Films that contain aluminium and their computed surface energy, mean nearest-neighbour distance and band gap

We computed surface energy, mean nearest-neighbour distance and band gap with PBEsol in VASP for 10 films that contain aluminium, and the table gives the results.

```
crystal           crystal structure    film  surface energy (J/m²)  mean nearest-neighbour distance (Å)  band gap (eV)
AlSb(110)                      Cmcm   4.2 Å                    0.4                               2.6889            0.0
AlBSb2(11-20)                   R3m   8.0 Å                    0.5                               2.3596            0.3
Al2GaIn2As5(010)                 Cm   4.1 Å                    0.5                               2.4456            1.6
Al4Sb3As(010)                    Cm   6.4 Å                    0.7                               2.5617            0.0
Al4InSb4P(100)                  I-4   4.8 Å                    0.9                               2.6359            0.0
AlGaAu(110)            half-Heusler  10.6 Å                    1.1                               2.5924            0.0
Al6NiPt2Ru3(010)               Cmmm   6.4 Å                    2.0                               2.5380            0.0
Nb3Al8(100)                    C2/m   9.2 Å                    2.1                               2.6913            0.0
Al2CoNi(110)                 P4/mmm   6.0 Å                    2.1                               2.4204            0.0
Al2O3(10-11)                   R-3c   7.9 Å                    2.3                               1.7766            3.7
```

Looking at the surface energy, Al2O3(10-11) sits at the top with 2.3 J/m², while AlSb(110) is at the bottom with 0.4 J/m². The surface energy and the mean nearest-neighbour distance appear to vary independently across this table.